## Change in volume per atom and distance to the site's neighbours of point defects in crystals that contain nitrogen

We calculated the change in volume per atom and distance to the site's neighbours of 9 point defects in crystals that contain nitrogen with SevenNet-0. The calculations were run in SevenNet 0.13.0. The results are in the table.

```
crystal   crystal structure                      defect  change in volume (%)  mean distance to neighbours (Å)
ScAlN2                 P3m1                      25% Cd                  1.01                           2.3378
Y2ScInN4               Pmmm   C-doped, cell of 32 atoms                  0.07                           2.3825
YScIn2N4                 Pm                     12.5% C                  0.52                           2.3581
Zr6CN5                 Cmmm                       10% O                  0.28                           2.3878
TiN               rock salt  Lu-doped, cell of 32 atoms                  2.08                           2.2071
Sc3In2N5               R-3m                    16.7% Ti                 -1.74                           2.1956
Nb3CN2                P-6m2  Hf-doped, cell of 24 atoms                  0.97                           2.2852
MoN                  P6_3mc                    4.17% Ir                  0.34                           2.2554
ZrN               rock salt   O-doped, cell of 32 atoms                  0.33                           2.4060
```

We see no clear link between the change in volume per atom and the distance to the site's neighbours here.